## The Young's modulus, elastic constant C12, formation energy and elastic constant C33 of crystals of space group P3m1 that contain carbon

The table below lists the Young's modulus, elastic constant C12, formation energy and elastic constant C33 of 12 crystals of space group P3m1 that contain carbon, all of which I calculated with PET-OMAD-S in UPET 0.3.1.

| crystal | Young's modulus (GPa) | C12 (GPa) | formation energy (eV/atom) | C33 (GPa) |
|---|---|---|---|---|
| TaNb5CN5 | 343 | 176.3 | −1.10 | 428.3 |
| Hf2VCN2 | 391 | 138.6 | −1.42 | 412.9 |
| ZrSi3Ge3C | 104 | 65.7 | 0.00 | 159.0 |
| ZrWC | 204 | 118.2 | −0.41 | 375.0 |
| Ta2WSi3C6 | 217 | 121.2 | 0.12 | 380.3 |
| Hf2TaC2N | 411 | 139.5 | −1.21 | 433.5 |
| Hf2NbCN2 | 403 | 139.0 | −1.50 | 429.3 |
| HfSiGeC | 121 | 125.7 | −0.09 | 164.2 |
| HfVWC3 | 442 | 163.3 | −0.47 | 478.3 |
| Zr2NbCN2 | 366 | 137.6 | −1.49 | 395.0 |
| TaSi3Ge3C | 115 | 85.2 | 0.19 | 187.7 |
| Ti2NbCN2 | 402 | 146.3 | −1.47 | 443.1 |

As far as I can see, the elastic constant C33 tends to be higher where the Young's modulus is higher, with some exceptions. An example that breaks the pattern is Hf2VCN2 compared with TaNb5CN5. Its Young's modulus (391 GPa) is higher than that of TaNb5CN5 (343 GPa), and still its elastic constant C33 (412.9 GPa) is lower than the 428.3 GPa of TaNb5CN5. For the 3 crystals that contain germanium, I got a mean Young's modulus of 113 GPa, compared with 353 GPa for all other crystals in the table. I found the highest Young's modulus for HfVWC3, at 442 GPa, while the lowest belongs to ZrSi3Ge3C, at 104 GPa. I also looked at the series Ti2NbCN2 402 GPa, Zr2NbCN2 366 GPa, Hf2NbCN2 403 GPa. Here a single element is replaced by the next one down its group, but the Young's modulus goes up at some steps and down at others.